Band gap, density and mean nearest-neighbour distance computed for crystals that contain cerium

7 crystals that contain cerium were calculated with PBE in CP2K 2026.2. The table gives their band gap, density and mean nearest-neighbour distance. Mean atomic mass needs no calculation. The formula fixes it.

```
crystal,structure,mean atomic mass (u),band gap (eV),density (g/cm³),mean nearest-neighbour distance (Å)
CeSeO,half-Heusler,78.4,0.000,5.90,2.78
CeYCo4Si4,C2/m,57.7,0.000,6.41,2.43
Ce2ZrO6,Immm,51.9,2.008,6.72,2.26
CeO2,fluorite,57.4,1.853,6.96,2.37
CeGaNi2P,I4mm,71.6,0.000,7.40,2.47
Ce3HfO8,Pm-3m,60.6,1.812,7.78,2.27
Ce3HfO8,P4/mmm,60.6,1.852,7.79,2.31
```

The band gap and the mean nearest-neighbour distance tend to move in opposite directions across the table. CeO2 and Ce3HfO8 (Pm-3m) go against this: CeO2 has the larger band gap (1.853 eV against 1.812 eV), yet its mean nearest-neighbour distance is larger, 2.37 Å against 2.27 Å. The mean nearest-neighbour distance is largest for CeSeO at 2.78 Å and smallest for Ce2ZrO6 at 2.26 Å.